With Quantum ESPRESSO, the mean nearest-neighbour distance, density and density of states near the Fermi level were computed at the PBEsol level for 9 crystals of space group Cm that contain nitrogen, which are collected in the following table.

| crystal | mean nearest-neighbour distance (Å) | density (g/cm³) | DOS within 0.2 eV of the Fermi level (states/eV per atom) |
|---|---|---|---|
| TaWN2 | 2.0146 | 13.6 | 0.536 |
| TaNbN | 2.1383 | 12.1 | 0.365 |
| Al2Ga2PN3 | 1.9812 | 4.3 | 0.033 |
| WMoP3N | 2.0459 | 8.2 | 0.174 |
| Zr3Hf3N4 | 2.2557 | 10.3 | 0.456 |
| Al2GaSb2N | 2.1738 | 5.0 | 0.124 |
| VW2CN2 | 2.1164 | 13.2 | 0.339 |
| In2SbN | 2.3295 | 6.5 | 0.192 |
| AlGa3As2N2 | 2.0733 | 5.2 | 0.142 |

Crystals with a higher density tend to have a higher density of states near the Fermi level as well. An exception to this tendency is VW2CN2: its density is higher than that of Zr3Hf3N4 (13.2 g/cm³ against 10.3 g/cm³), yet its density of states near the Fermi level is lower (0.339 states/eV per atom against 0.456 states/eV per atom).